Computed bulk modulus and maximum zone-centre phonon frequency without LO shift of crystals that contain silicon

This log entry collects the bulk modulus and maximum zone-centre phonon frequency without LO shift of 12 crystals that contain silicon, calculated at the PET-OMat-S level in UPET. The column for mean atomic mass is fixed by each formula and was not calculated.

```
crystal              mean atomic mass (u)  bulk modulus (GPa)  max. phonon at Γ, no LO shift (cm⁻¹)
TaSiSn (P3_212)                    109.25                 139                                310.89
Cu3Pt3Si2 (Pmmm)                   104.01                 185                                296.80
Hf3Co3SiGe2 (P-62m)                 98.40                 169                                330.52
VPd3Pt2Si3 (Pm)                     93.85                 173                                376.23
CoPtSi2 (Pmm2)                      77.55                 191                                388.14
Zr2VPd3Si3 (Amm2)                   70.77                 158                                369.33
V2NiPtSi2 (R3m)                     68.64                 158                                333.42
HfTi3Si3Ge (Pm)                     59.87                 142                                428.60
ZrTiSi2 (Pmmm)                      48.82                 115                                372.32
MnSi2 (P4/mmm)                      37.04                 168                                454.13
ScVSi4 (F222)                       34.71                 121                                443.54
ZrSi2N3 (P-3m1)                     31.57                 222                                658.70
```

There is a general tendency for a higher maximum zone-centre phonon frequency without LO shift to come with a lower mean atomic mass. An exception is VPd3Pt2Si3 against V2NiPtSi2. Its maximum zone-centre phonon frequency without LO shift is higher (376.23 cm⁻¹ against 333.42 cm⁻¹), yet its mean atomic mass is higher (93.85 u against 68.64 u). At the top of the range sits ZrSi2N3, with a maximum zone-centre phonon frequency without LO shift of 658.70 cm⁻¹. Cu3Pt3Si2 is at the bottom with 296.80 cm⁻¹. Not all of these crystals are known to be makeable, and calculations like these cannot tell. Some are paper crystals only.